Crystals of space group P-6m2: elastic constant C11, minimum optical phonon frequency, mean nearest-neighbour distance and maximum zone-centre phonon frequency without LO shift

Here we compare elastic constant C11, minimum optical phonon frequency, mean nearest-neighbour distance and maximum zone-centre phonon frequency without LO shift for 19 crystals of space group P-6m2. The values come from calculations with MACE-MPA-0+D3(BJ), run in MACE.

```
crystal     C11 (GPa)  min. optical phonon at Γ (cm⁻¹)  mean nearest-neighbour distance (Å)  max. phonon at Γ, no LO shift (cm⁻¹)
Y2GaInSe6        74.1                           −85.54                                2.651                                   228
Lu2GaInSe6       78.8                           −91.84                                2.637                                   250
GaInTeSe         55.0                            19.44                                2.646                                   259
GaInSe2          75.9                            20.15                                2.555                                   279
Mg2PBr           54.2                            76.26                                2.602                                   301
Y2GaInS6         90.2                          −135.84                                2.514                                   361
WMoTe2S2        145.6                            16.32                                2.569                                   404
Al2SeS          100.6                            32.34                                2.381                                   437
Y4As2O3         146.5                           −94.15                                2.448                                   495
BaSrPt2O6       130.3                           −65.96                                2.200                                   592
AlInAg2O4       200.5                            23.42                                2.071                                   648
Lu2ScGaO6       260.8                            68.97                                2.035                                   669
MgSc2SnO6       198.1                            69.76                                2.007                                   670
Al2PN           203.2                          −300.71                                2.100                                   699
Lu2GaBiO6       234.9                          −177.14                                2.101                                   719
Lu2AlGaO6       248.2                            78.98                                1.959                                   784
Al2GaInO6       260.3                          −213.80                                1.984                                   845
AlGaB2N4        479.1                          −268.17                                1.661                                  1176
B6PN5           721.2                          −573.94                                1.531                                  1707
```

As a rule, a higher maximum zone-centre phonon frequency without LO shift goes with a higher elastic constant C11. Some crystals may not follow it. Not every crystal fits. Mg2PBr has a higher maximum zone-centre phonon frequency without LO shift than Lu2GaInSe6 (301 cm⁻¹ against 250 cm⁻¹), but a lower elastic constant C11 (54.2 GPa against 78.8 GPa).

This is not the only exception. Lu2GaBiO6 has a higher maximum zone-centre phonon frequency without LO shift than Lu2ScGaO6, at 719 cm⁻¹ against 669 cm⁻¹. But the elastic constant C11 of Lu2GaBiO6 is lower than that of Lu2ScGaO6: 234.9 GPa compared with 260.8 GPa. Elastic constant C11 spans from 54.2 GPa for Mg2PBr to 721.2 GPa for B6PN5. So B6PN5 has the highest elastic constant C11 and Mg2PBr the lowest elastic constant C11. Of the crystals listed, 3 contain nitrogen. On average their elastic constant C11 is 467.8 GPa, against 147.1 GPa for the rest.

Look at the signs in this table. A negative frequency here stands for an imaginary one. Imaginary frequencies mean the structure is not stable in this form. Not all of these crystals may be possible to make. The calculations do not settle this, and some exist only on paper.